**Calculated bulk moduli of crystals of two elements**

Calculations with revPBE, carried out in the unnamed code, provide the bulk moduli of the 19 crystals of two elements listed in the table below. Whereas the other quantities were calculated, the mean atomic mass is fixed by the chemical formula.

```
crystal,mean atomic mass (u),bulk modulus (GPa)
VN (rock salt),32,301
TiB2 (AlB2 type),23,242
ZrB2 (AlB2 type),38,231
MgB2 (AlB2 type),15,138
NiAs (NiAs type),67,126
CoSb (NiAs type),90,126
PtAl2 (fluorite),83,125
ZrSi2 (Cmcm),49,119
NiSb (NiAs type),90,105
CuZn (CsCl type),64,104
AuAl2 (fluorite),84,100
PdIn (CsCl type),111,99
CaC6 (R-3m),16,89
ZnF2 (rutile),34,78
PbF2 (fluorite),82,59
Li2Se (antifluorite),31,31
K2O (antifluorite),31,23
LiI (rock salt),67,17
Rb2S (antifluorite),68,13
```

The bulk modulus ranges from 13 GPa for Rb2S to 301 GPa for VN. Within this table, the mean atomic mass and the bulk modulus show no clear relation to each other. Among the 3 crystals that contain boron, the bulk modulus averages 204 GPa, whereas the remaining crystals average 95 GPa.